Calculated mean nearest-neighbour distance, effective hole mass and effective electron mass of crystals of four elements

Below are calculated mean nearest-neighbour distance, effective hole mass and effective electron mass for 10 crystals of four elements. The method throughout is PBEsol, and the code is VASP 6.6.1.

<table>
<tr><th>crystal</th><th>structure</th><th>mean nearest-neighbour distance (Å)</th><th>hole mass (mₑ)</th><th>electron mass (mₑ)</th></tr>
<tr><td>Mg2ZnC3N6</td><td>C2/m</td><td>1.469</td><td>0.975</td><td>0.957</td></tr>
<tr><td>TiSn2Pb3O9</td><td>Pm</td><td>2.060</td><td>0.813</td><td>0.441</td></tr>
<tr><td>YGa4InN6</td><td>P3m1</td><td>1.980</td><td>0.596</td><td>0.144</td></tr>
<tr><td>MgInSe2I</td><td>P2/m</td><td>2.682</td><td>0.435</td><td>0.137</td></tr>
<tr><td>SrAl2SnO6</td><td>I-42m</td><td>1.983</td><td>1.153</td><td>0.310</td></tr>
<tr><td>KMgScN2</td><td>P-4m2</td><td>2.295</td><td>1.630</td><td>0.399</td></tr>
<tr><td>Na2ZnPbO4</td><td>C222_1</td><td>2.050</td><td>0.954</td><td>0.283</td></tr>
<tr><td>Cd3TeSeS</td><td>Cc</td><td>2.594</td><td>0.148</td><td>0.061</td></tr>
<tr><td>LuYH6O6</td><td>P-6</td><td>1.177</td><td>0.995</td><td>0.506</td></tr>
<tr><td>AlGaAg2S4</td><td>P222_1</td><td>2.328</td><td>0.513</td><td>0.177</td></tr>
</table>

Where the mean nearest-neighbour distance is larger, the effective electron mass is usually smaller. For KMgScN2 and YGa4InN6 the rule breaks down. The mean nearest-neighbour distance is 2.295 Å for KMgScN2 and 1.980 Å for YGa4InN6, while the effective electron mass is 0.399 mₑ for KMgScN2 and 0.144 mₑ for YGa4InN6, so the effective electron mass of KMgScN2 is larger. No crystal in the table has a mean nearest-neighbour distance above that of MgInSe2I (2.682 Å) or below that of LuYH6O6 (1.177 Å).